### Worked example: Debye temperature and formation energy of crystals that contain cadmium

This exercise uses 16 crystals that contain cadmium. Their Debye temperature and formation energy come from calculations with PET-OMat-S in UPET.

```json
[
  {"crystal": "MgZn2CdSe2S2", "structure": "P2", "elastic Debye temperature (K)": 266.48, "formation energy (eV/atom)": -0.8539},
  {"crystal": "Zn4CdS5", "structure": "R3m", "elastic Debye temperature (K)": 317.40, "formation energy (eV/atom)": -0.7655},
  {"crystal": "Zn3CdSeS3", "structure": "P3m1", "elastic Debye temperature (K)": 288.96, "formation energy (eV/atom)": -0.7310},
  {"crystal": "Zn2CdSe2S", "structure": "I-4m2", "elastic Debye temperature (K)": 252.21, "formation energy (eV/atom)": -0.6897},
  {"crystal": "MnCdS2", "structure": "Cm", "elastic Debye temperature (K)": 231.03, "formation energy (eV/atom)": -0.6028},
  {"crystal": "Th2LaCd3Ir3", "structure": "Amm2", "elastic Debye temperature (K)": 187.04, "formation energy (eV/atom)": -0.6001},
  {"crystal": "Cd4TeSe2S", "structure": "Pmm2", "elastic Debye temperature (K)": 183.54, "formation energy (eV/atom)": -0.5767},
  {"crystal": "MgZnCd2Te4", "structure": "Aem2", "elastic Debye temperature (K)": 174.94, "formation energy (eV/atom)": -0.5638},
  {"crystal": "CdSnS2", "structure": "Pmmm", "elastic Debye temperature (K)": 247.98, "formation energy (eV/atom)": -0.4541},
  {"crystal": "HgCdSe2", "structure": "P3m1", "elastic Debye temperature (K)": 162.56, "formation energy (eV/atom)": -0.4051},
  {"crystal": "CdHgSeS", "structure": "Ima2", "elastic Debye temperature (K)": 173.61, "formation energy (eV/atom)": -0.3891},
  {"crystal": "CdPb2Te3", "structure": "P-3m1", "elastic Debye temperature (K)": 132.23, "formation energy (eV/atom)": -0.3656},
  {"crystal": "MgCdSi2P4", "structure": "I-4", "elastic Debye temperature (K)": 408.62, "formation energy (eV/atom)": -0.3279},
  {"crystal": "Zr2InCdNi", "structure": "Cmmm", "elastic Debye temperature (K)": 292.92, "formation energy (eV/atom)": -0.3051},
  {"crystal": "ZnCd2WN4", "structure": "Pc", "elastic Debye temperature (K)": 325.04, "formation energy (eV/atom)": -0.1100},
  {"crystal": "Li2CdSiGe2", "structure": "R3m", "elastic Debye temperature (K)": 285.05, "formation energy (eV/atom)": -0.1041}
]
```

The Debye temperature ranges from 132.23 K for CdPb2Te3 to 408.62 K for MgCdSi2P4. There is no clear connection between the formation energy and the Debye temperature in these data.